# Young's modulus, band gap, transverse speed of sound and volume per atom of crystals that contain selenium

We start from a table of 6 crystals that contain selenium. The columns give the Young's modulus, band gap, transverse speed of sound and volume per atom, which were obtained from PBEsol calculations run in ABINIT 10.8.3.

```
crystal,structure,Young's modulus (GPa),band gap (eV),transverse speed of sound (km/s),volume per atom (Å³)
MgZnSe2,P-4m2,54,1.75,2.18,24.226
SnSe,rock salt,83,0.00,2.30,26.268
MgZnSe2,P3m1,51,1.57,2.12,24.227
MgHgSe2,P-4m2,39,0.56,1.58,27.412
Zn3HgSe2S2,P3m1,68,0.69,2.10,22.279
MgSe,rock salt,110,1.77,3.25,20.246
```

As a rule, a larger band gap tends to come with a smaller volume per atom in this table, though not in every case. An exception appears with MgZnSe2 (P-4m2) and Zn3HgSe2S2. Although MgZnSe2 (P-4m2) has the larger band gap (1.75 eV against 0.69 eV), its volume per atom of 24.226 Å³ is larger than the 22.279 Å³ of Zn3HgSe2S2. The band gap ranges from 0.00 eV for SnSe up to 1.77 eV for MgSe. Keep in mind that PBEsol tends to give band gaps that are smaller than measured values.